### Electron affinity and minimum direct gap of films that contain gallium

For 8 films that contain gallium, the table gives the electron affinity and minimum direct gap as calculated in SIESTA 5.4.2 at the LDA level. Structure relaxation was done separately, with PBE, before these runs.

```
crystal            crystal structure    film  electron affinity (eV)  minimum direct gap (eV)
Al2GaAs3(100)                   Imm2   4.1 Å                     3.7                     1.93
GaAs(10-10)                 wurtzite  17.5 Å                     4.4                     0.54
AlGaInP3(11-20)                 P3m1   4.0 Å                     3.8                     2.00
Ga2InSbAs2(11-20)               P3m1   6.4 Å                     4.7                     0.57
Al3Ga2Sb4As(100)                Imm2   4.3 Å                     4.2                     0.83
Al2GaSb3(11-20)                 P3m1   4.4 Å                     3.8                     1.40
AlGa2SbAs2(010)                   Cm   8.4 Å                     4.1                     1.10
GaIn2N3(100)                  Cmc2_1  10.4 Å                     4.9                     0.54
```

Compared pair by pair, the crystal whose minimum direct gap is larger usually has the smaller electron affinity. AlGaInP3(11-20) and Al2GaAs3(100) go against this tendency. AlGaInP3(11-20) has the larger minimum direct gap (2.00 eV against 1.93 eV), yet its electron affinity is larger: 3.8 eV against 3.7 eV. Averaged over the 5 crystals that contain aluminium, the minimum direct gap is 1.45 eV. For the rest it is 0.55 eV.